Calculated bulk modulus and estimated Vickers hardness of crystals that contain arsenic

Using SevenNet-l3i5 as implemented in SevenNet, the bulk modulus and estimated Vickers hardness were calculated for 9 crystals that contain arsenic. The results are shown below. Unlike the other columns, the mean atomic mass comes straight from the formula and not from the calculations.

| crystal | bulk modulus (GPa) | estimated Vickers hardness (GPa) | mean atomic mass (u) |
|---|---|---|---|
| In3SbAsP (Pmm2) | 45 | 3.16 | 95.4 |
| Al2In3As3P2 (Cm) | 59 | 4.67 | 68.5 |
| Ga4SbAsP2 (Pmm2) | 61 | 4.64 | 67.2 |
| Al3GaInAs5 (Cm) | 60 | 4.44 | 64.0 |
| Al3SbAs2 (C222_1) | 60 | 3.93 | 58.8 |
| Ga5AsP4 (Cm) | 69 | 5.61 | 54.7 |
| GaB2As3 (P3m1) | 81 | 6.15 | 52.7 |
| Al2InAsP2 (P3m1) | 62 | 4.93 | 50.9 |
| Al6As5P (P3m1) | 68 | 4.93 | 47.3 |

- Looking down the bulk modulus column, the largest value belongs to GaB2As3 (81 GPa) and the smallest to In3SbAsP (45 GPa).
- If we order the crystals by estimated Vickers hardness, the bulk modulus mostly increases along the list as well.
- Check Al2In3As3P2 and Al3GaInAs5 for yourself. Al2In3As3P2 has the higher estimated Vickers hardness (4.67 GPa, against 4.44 GPa for Al3GaInAs5), yet its bulk modulus (59 GPa) is lower than that of Al3GaInAs5 (60 GPa).
- Splitting the table helps: the 4 crystals that contain indium average 56 GPa in bulk modulus, while the others average 68 GPa.